**Summary of density and volume per atom for crystals of two elements**

Listed below are 9 crystals of two elements together with their density and volume per atom. These values were obtained from BLYP calculations in the unnamed plane-wave code. It should be kept in mind that the mean atomic mass follows from the composition and was not calculated.

<table>
<tr><th>crystal</th><th>mean atomic mass (u)</th><th>density (g/cm³)</th><th>volume per atom (Å³)</th></tr>
<tr><td>SiO2 (P4_12_12)</td><td>20</td><td>2.1</td><td>16.05</td></tr>
<tr><td>Ta3Cu (I4/mmm)</td><td>152</td><td>14.3</td><td>17.58</td></tr>
<tr><td>GaAs (I-4m2)</td><td>72</td><td>5.6</td><td>21.55</td></tr>
<tr><td>LaBi (rock salt)</td><td>174</td><td>7.4</td><td>39.17</td></tr>
<tr><td>TaC (rock salt)</td><td>96</td><td>13.8</td><td>11.57</td></tr>
<tr><td>WC (WC type)</td><td>98</td><td>14.9</td><td>10.89</td></tr>
<tr><td>SiC (P6_3mc)</td><td>20</td><td>3.1</td><td>10.73</td></tr>
<tr><td>InP (zinc blende)</td><td>73</td><td>4.3</td><td>28.03</td></tr>
<tr><td>ScAs (rock salt)</td><td>60</td><td>4.6</td><td>21.54</td></tr>
</table>

The data indicate that density and mean atomic mass tend to increase together. A higher density is mostly accompanied by a higher mean atomic mass. The tendency is not followed by WC and LaBi. Here WC has the higher density, 14.9 g/cm³ compared with 7.4 g/cm³, while its mean atomic mass of 98 u is lower than the value of 174 u for LaBi. Heavier atoms would by themselves make LaBi denser than WC. They occupy more space, however (39.17 Å³ per atom against 10.89 Å³), and this accounts for its lower density. The density ranges from 2.1 g/cm³ for SiO2 to 14.9 g/cm³ for WC.